Below: band gap and mean nearest-neighbour distance for 7 crystals of space group P-62m that contain tellurium, as calculated with PBEsol in the unnamed plane-wave code.

<table>
<tr><th>crystal</th><th>band gap (eV)</th><th>mean nearest-neighbour distance (Å)</th></tr>
<tr><td>CoSb6Te2</td><td>0.0</td><td>2.8860</td></tr>
<tr><td>HfTiTe2</td><td>0.0</td><td>2.8110</td></tr>
<tr><td>Cs5AgTe3</td><td>1.0</td><td>3.3009</td></tr>
<tr><td>Rb5AgTe3</td><td>1.0</td><td>3.2057</td></tr>
<tr><td>Hf5TiTe6</td><td>0.0</td><td>2.8340</td></tr>
<tr><td>K5AgTe3</td><td>1.2</td><td>3.1185</td></tr>
<tr><td>Na5AgTe3</td><td>0.7</td><td>2.9153</td></tr>
</table>

A larger mean nearest-neighbour distance tended to go with a larger band gap in this table. Against this tendency, the band gap of Cs5AgTe3 (1.0 eV) was smaller than that of K5AgTe3 (1.2 eV), even though Cs5AgTe3 had the larger mean nearest-neighbour distance (3.3009 Å against 3.1185 Å). Series: Na5AgTe3 2.9153 Å, K5AgTe3 3.1185 Å, Rb5AgTe3 3.2057 Å, Cs5AgTe3 3.3009 Å. Down the group, the mean nearest-neighbour distance rose at each step.